### Table of density, volume per atom and formation energy for crystals that contain platinum

For 16 crystals that contain platinum, the table gives the density, volume per atom and formation energy as calculated with r2SCAN in VASP 6.6.1.

\begin{tabular}{lrrr}
\hline
crystal & density (g/cm³) & volume per atom (Å³) & formation energy (eV/atom) \\
\hline
ScPt (CsCl type) & 11.19 & 17.817 & -1.32 \\
Lu3InPt3Sn2 (Amm2) & 12.96 & 20.826 & -1.13 \\
Al4NiPt2Rh (Cmmm) & 10.19 & 13.441 & -0.95 \\
Al7NiPt2Ru4 (P4mm) & 9.27 & 13.328 & -0.86 \\
Al6CoPtRu4 (P4/mmm) & 8.65 & 13.118 & -0.78 \\
PdPt2RuSi4 (Pm) & 10.05 & 14.658 & -0.68 \\
ZrPt7Si8 (Pm) & 11.18 & 15.604 & -0.65 \\
Pt2Ru2Si3Ge (Pm) & 10.73 & 14.491 & -0.61 \\
PtSnSeS3 (Ima2) & 5.87 & 23.071 & -0.47 \\
Pt2Si (P6\_3/mmc) & 15.41 & 15.022 & -0.44 \\
PdPt3Si8 (C2/m) & 7.95 & 15.955 & -0.36 \\
NiPtGe (Amm2) & 13.12 & 13.769 & -0.33 \\
CaCu4Pt (P-6m2) & 8.78 & 15.422 & -0.32 \\
PtIrW2 (Pmm2) & 20.75 & 15.103 & -0.28 \\
CsKPtC2 (P2/m) & 4.82 & 26.941 & -0.20 \\
NaPt3C (P6/mmm) & 14.04 & 14.667 & -0.01 \\
\hline
\end{tabular}

The density ranges from 4.82 g/cm³ for CsKPtC2 to 20.75 g/cm³ for PtIrW2. The density does not follow the volume per atom in any clear way here. The relation used here is density = 1.6605 × mean atomic mass / volume per atom, with mass in u, volume in Å³ and density in g/cm³.